We calculate the elastic constant C44, Young's modulus and Debye temperature of 7 crystals of two elements with PET-OMat-S, using UPET, and collect the results in the table below. Unlike the other columns, the mean atomic mass comes from the chemical formula, not from a calculation.

| crystal | structure | C44 (GPa) | Young's modulus (GPa) | elastic Debye temperature (K) | mean atomic mass (u) |
|---|---|---|---|---|---|
| Ge7Sn5 | R3 | 25 | 74 | 256.5 | 91.83 |
| IrSb3 | Im-3 | 46 | 138 | 276.4 | 139.38 |
| Ge4Sn | I-4m2 | 43 | 82 | 282.7 | 81.85 |
| Pt5Ir4 | I4/mmm | 122 | 268 | 293.3 | 193.81 |
| FeCo3 | Cu3Au type | 119 | 200 | 441.5 | 58.16 |
| RhRu3 | P-6m2 | 125 | 391 | 490.4 | 101.53 |
| Al3Co | P6_3/mmc | 56 | 142 | 500.7 | 34.97 |

Of all entries, RhRu3 shows the highest Young's modulus (391 GPa) and Ge7Sn5 the lowest (74 GPa). Sorted by Young's modulus, the crystals stand in exactly the same order as sorted by elastic constant C44, without exception.